Here you will find calculated values of the elastic constant C11, formation energy, elastic constant C33 and Young's modulus for 12 crystals of three elements. The calculations were done with MACE-MPA-0+D3(BJ) in MACE 0.3.16.

| crystal | C11 (GPa) | formation energy (eV/atom) | C33 (GPa) | Young's modulus (GPa) |
|---|---|---|---|---|
| TiSn3Se8 (P-3m1) | 96.6 | -0.565 | 19.6 | 41 |
| Cd3H4O5 (P-3m1) | 99.6 | -1.206 | 45.2 | 35 |
| Hf3Se5S (P31m) | 120.5 | -1.438 | 45.4 | 66 |
| Bi4P2Se3 (P-3m1) | 72.7 | -0.194 | 51.9 | 42 |
| MoTeSe (P6_3mc) | 129.9 | -0.468 | 63.2 | 68 |
| Li2PtH4 (I4/mmm) | 99.0 | -0.495 | 82.8 | 43 |
| Al5Sb2As3 (R3m) | 118.0 | -0.259 | 132.6 | 78 |
| ZrSiSe (P4/nmm) | 280.3 | -1.212 | 185.6 | 238 |
| NaSbO3 (P4/mbm) | 232.3 | -1.805 | 372.8 | 243 |
| NaNbO3 (P4/mbm) | 218.3 | -2.607 | 410.5 | 240 |
| NaTaO3 (P4/mbm) | 230.9 | -2.857 | 448.8 | 259 |
| Si7SnC8 (P3m1) | 420.1 | -0.129 | 509.6 | 350 |

The elastic constant C33 ranges from 19.6 GPa for TiSn3Se8 to 509.6 GPa for Si7SnC8. In most cases, a crystal whose elastic constant C33 is higher also has a Young's modulus that is higher, although there are exceptions. Cd3H4O5 and TiSn3Se8 go against this tendency. The elastic constant C33 of Cd3H4O5 (45.2 GPa) is higher than that of TiSn3Se8 (19.6 GPa), yet its Young's modulus (35 GPa) is lower than the Young's modulus of TiSn3Se8 (41 GPa). Among the crystals, 3 contain sodium. Their mean elastic constant C33 is 410.7 GPa, compared with 126.2 GPa for the others.